Each row of the table belongs to one of 8 crystals with the rock-salt structure and gives elastic constant C44 and transverse speed of sound, calculated with PET-MAD-S 1.6 in UPET 0.3.1.

```
crystal  C44 (GPa)  transverse speed of sound (km/s)
ScN         174.65                             6.273
YN          120.84                             4.565
NaH          22.80                             3.804
LaN          69.64                             3.283
YAs          40.09                             3.090
ZnTe         29.22                             2.159
InS          20.10                             2.126
GaTe         26.49                             2.114
```

At the top of the range, ScN reaches a transverse speed of sound of 6.273 km/s. At the bottom stands GaTe with 2.114 km/s. As a rule, a higher transverse speed of sound goes with a higher elastic constant C44 in this table. Compare NaH with YAs: NaH has the higher transverse speed of sound, 3.804 km/s against 3.090 km/s, and still its elastic constant C44 (22.80 GPa) is lower than that of YAs (40.09 GPa).